Computed change in volume per atom, substitution energy and distance to the site's neighbours of point defects in crystals that contain zinc

For 17 point defects in crystals that contain zinc, change in volume per atom, substitution energy and distance to the site's neighbours were computed with PBE, using the unnamed code, and are collected below.

```
crystal        crystal structure                      defect  change in volume (%)  substitution energy (eV)  mean distance to neighbours (Å)
V2ZnO6                        C2  Mo-doped, cell of 36 atoms                   1.6                     1.809                            1.756
BaCa3Zn2N4                  Amm2   O-doped, cell of 30 atoms                   0.0                    −2.722                            1.866
Zn2Cd2SeS3                  P3m1   N-doped, cell of 32 atoms                  −3.3                     3.494                            2.054
MgZn3O4                     R-3m   N-doped, cell of 32 atoms                   0.0                     4.429                            2.129
Mg2Zn5O7                     R3m   Y-doped, cell of 42 atoms                   2.8                    −0.555                            2.145
MgZnO2                     P-4m2  Sn-doped, cell of 32 atoms                   3.3                     1.634                            2.236
Hf3ZnN                      Cmcm   O-doped, cell of 30 atoms                  −0.1                    −1.298                            2.285
Mg2ZnCdO4                     Cm  La-doped, cell of 32 atoms                   4.3                    −0.670                            2.287
MgZn2O3                     Pmm2   S-doped, cell of 48 atoms                   2.4                     2.524                            2.311
MgZnSe2                     P3m1  Al-doped, cell of 36 atoms                   1.2                     0.842                            2.492
Zn3Hg3Te2Se3S               P31m  Al-doped, cell of 36 atoms                   1.2                     0.273                            2.541
TiZn3AgP4                  P-43m   S-doped, cell of 36 atoms                   0.1                    −1.549                            2.546
ZnCdAs4                     F222  Ge-doped, cell of 24 atoms                   0.2                     1.030                            2.565
Zn2NiPd                     Pmmm  Fe-doped, cell of 32 atoms                  −0.6                     1.583                            2.675
ZnSiAs2                      R3m  Sb-doped, cell of 28 atoms                   3.9                     1.767                            2.710
MnZn                   CsCl type  Cd-doped, cell of 32 atoms                   1.8                     0.745                            2.713
ZnAgPt2                   P4/mmm  Au-doped, cell of 32 atoms                   0.0                     0.012                            2.889
```

Plotted against each other, distance to the site's neighbours and substitution energy scatter without a clear trend in this set. Of all entries, Au-doped ZnAgPt2 comes out with the largest distance to the site's neighbours (2.889 Å) and Mo-doped V2ZnO6 with the smallest distance to the site's neighbours (1.756 Å). These are neutral defects, with energies given for exchange of atoms with the pure elements.